**Computed band gap and lattice parameter c for crystals of space group P1 that contain nitrogen**

We calculated the band gap and lattice parameter c of 13 crystals of space group P1 that contain nitrogen with PBEsol in the unnamed plane-wave code. The results are collected in the table. The mean atomic mass is derived from the composition and does not depend on the calculations.

\begin{tabular}{lrrr}
\hline
crystal & mean atomic mass (u) & band gap (eV) & c (Å) \\
\hline
B3P2C6N & 15 & 1.462 & 5.5323 \\
Si3GeN4O2 & 24 & 4.188 & 5.3109 \\
Si2GeN4 & 26 & 3.654 & 7.9321 \\
MgZn3Si4N8 & 28 & 3.425 & 6.2904 \\
TiGe3N4O2 & 35 & 2.877 & 5.6185 \\
YAl6GaIn4N12 & 39 & 1.597 & 8.4336 \\
ZrHf2Si3N8 & 46 & 2.597 & 5.7524 \\
YSc2In2N5 & 48 & 1.397 & 7.3408 \\
Al2GaInSbN3 & 50 & 0.000 & 7.0523 \\
ZrHf2Ge3N8 & 56 & 2.197 & 5.8890 \\
Ga3In2AsN4 & 57 & 0.216 & 5.9818 \\
TiTaNbCN2 & 60 & 0.000 & 5.7670 \\
ZrHf2Sn3N8 & 65 & 1.101 & 6.5077 \\
\hline
\end{tabular}

Crystals with a higher mean atomic mass mostly have a smaller band gap. TiGe3N4O2 and B3P2C6N run against this tendency. The mean atomic mass is 35 u for TiGe3N4O2 and 15 u for B3P2C6N, but the band gap of TiGe3N4O2, 2.877 eV, is larger than that of B3P2C6N, 1.462 eV. Al2GaInSbN3 and ZrHf2Sn3N8 form another exception. Although ZrHf2Sn3N8 has the higher mean atomic mass of the two, at 65 u compared with 50 u, its band gap of 1.101 eV is larger than the 0.000 eV of Al2GaInSbN3. Of the crystals in the table, 4 contain silicon. Their mean band gap is 3.466 eV, while the others average 1.205 eV. Along ZrHf2Si3N8 2.597 eV, ZrHf2Ge3N8 2.197 eV, ZrHf2Sn3N8 1.101 eV, where a single element moves down its group, the band gap drops at each step.